Calculated formation energy and mean nearest-neighbour distance for crystals that contain lanthanum

The table lists the formation energy and mean nearest-neighbour distance of 14 crystals that contain lanthanum. All values were calculated with PET-OMAD-S in UPET 0.3.1.

| crystal | structure | formation energy (eV/atom) | mean nearest-neighbour distance (Å) |
|---|---|---|---|
| LiLa3 | Cu3Au type | -0.0020 | 3.5191 |
| BaLaBi | Imm2 | -0.6381 | 3.4496 |
| La8Se | P-62m | -0.4622 | 3.2126 |
| La4Sb3P | Pm-3m | -1.0917 | 3.1853 |
| LaPb3Te4 | Pm-3m | -0.6258 | 3.2317 |
| LaRh2Si2 | I4/mmm | -1.1139 | 2.5474 |
| LaH3 | Fm-3m | -0.1456 | 2.3846 |
| LiLaCdSb2 | Pmmm | -0.5832 | 2.9995 |
| La2Al6AgAu | P4mm | -0.5030 | 2.6787 |
| LaLuIr6B4 | P6/mmm | -0.6224 | 2.3559 |
| LaInGe | P6_3/mmc | -0.5348 | 2.8817 |
| La4SbP3 | Pm-3m | -1.2574 | 3.0647 |
| La2Sc2Si3 | P-6m2 | -0.3482 | 2.6761 |
| La2Cu2SnPb | P-6m2 | -0.5263 | 2.8815 |

The formation energy is highest for LiLa3 and lowest for La4SbP3. The values are -0.0020 eV/atom and -1.2574 eV/atom. The formation energy does not follow the mean nearest-neighbour distance in any clear way in these data. 3 crystals in the table contain antimony. Their mean formation energy is -0.9774 eV/atom, against -0.5020 eV/atom for the rest. A similar mean nearest-neighbour distance does not mean a similar formation energy. La8Se and La4Sb3P have 3.2126 Å and 3.1853 Å, but -0.4622 eV/atom and -1.0917 eV/atom.